# Table of calculated degree of spin polarisation near the Fermi level and density of states near the Fermi level for crystals that contain nickel

For 16 crystals that contain nickel, the degree of spin polarisation near the Fermi level and density of states near the Fermi level given in the table were obtained from AM05 calculations performed with VASP 6.6.1. The geometries were taken from earlier relaxations performed with PBEsol. The mean atomic mass is not a calculated result but follows directly from the chemical formula.

```
crystal         structure  degree of spin polarisation (%)  mean atomic mass (u)  DOS within 0.2 eV of the Fermi level (states/eV per atom)
FeNiB2               Amm2                             1.84                 34.04                                                      0.488
CoNiB                Ima2                            26.70                 42.81                                                      1.057
VNiSi        half-Heusler                            76.78                 45.91                                                      1.351
AlNi3          Cu3Au type                            36.86                 50.77                                                      0.939
Ti4Co5Ni           P4/mmm                            14.02                 54.48                                                      1.169
Fe4Ni3               I4mm                            29.21                 57.07                                                      0.824
Fe2CoNi2              R3m                            60.57                 57.60                                                      1.128
Ni7Cu               Fm-3m                            74.09                 59.30                                                      1.429
Cd2Co3Ni3N2          Pmmm                            31.64                 60.57                                                      0.884
CoNi2Cu2              R3m                            53.08                 60.68                                                      0.966
Ni7Pd               Fm-3m                            79.90                 64.66                                                      1.656
CoNi2Mo2             I4mm                            49.58                 73.64                                                      1.079
Fe3Ni4Pt             R-3m                            66.88                 74.67                                                      1.047
Ni7Au               Fm-3m                            80.74                 75.98                                                      1.727
FeNi2Pt              Pmma                            56.78                 92.08                                                      0.812
FeNi2Au              Pmma                            67.11                 92.55                                                      1.001
```

In general, a higher density of states near the Fermi level goes along with a higher degree of spin polarisation near the Fermi level in this set. For Ti4Co5Ni and FeNi2Pt the tendency does not hold. With 1.169 states/eV per atom, the density of states near the Fermi level of Ti4Co5Ni is higher than the 0.812 states/eV per atom of FeNi2Pt, yet its degree of spin polarisation near the Fermi level, 14.02 %, is lower than 56.78 %. The degree of spin polarisation near the Fermi level is highest for Ni7Au (80.74 %) and lowest for FeNiB2 (1.84 %). CoNiB and Fe3Ni4Pt are almost equal in density of states near the Fermi level, at 1.057 states/eV per atom and 1.047 states/eV per atom, but their degrees of spin polarisation near the Fermi level of 26.70 % and 66.88 % are clearly distinct.